The table below holds density and volume per atom for 11 crystals of three elements. All values were calculated with PBEsol using VASP.

| crystal | structure | density (g/cm³) | volume per atom (Å³) |
|---|---|---|---|
| ZrMo3Si4 | Pmm2 | 6.7 | 15.3 |
| ZrNiGe2 | Pmn2_1 | 7.7 | 15.8 |
| Ce3ZrO8 | Pm-3m | 7.1 | 12.5 |
| Ta2WN3 | P3 | 14.7 | 11.1 |
| KCrO2 | C2/m | 4.4 | 11.7 |
| NiRu2Si6 | Immm | 5.7 | 14.0 |
| In4CuPd | P4/mmm | 8.3 | 20.9 |
| NiRuSi | P-62m | 8.6 | 12.0 |
| ZrPbN2 | P4/nmm | 8.4 | 16.1 |
| InHgPt | R3m | 13.1 | 21.6 |
| PrAlO3 | R-3c | 6.8 | 10.5 |

- Range of volume per atom: from 10.5 Å³ for PrAlO3 to 21.6 Å³ for InHgPt.
- Volume per atom versus density: no discernible pattern.
- Dividing the mean atomic mass (u) by the volume per atom (Å³) and multiplying by 1.6605 yields the density in g/cm³.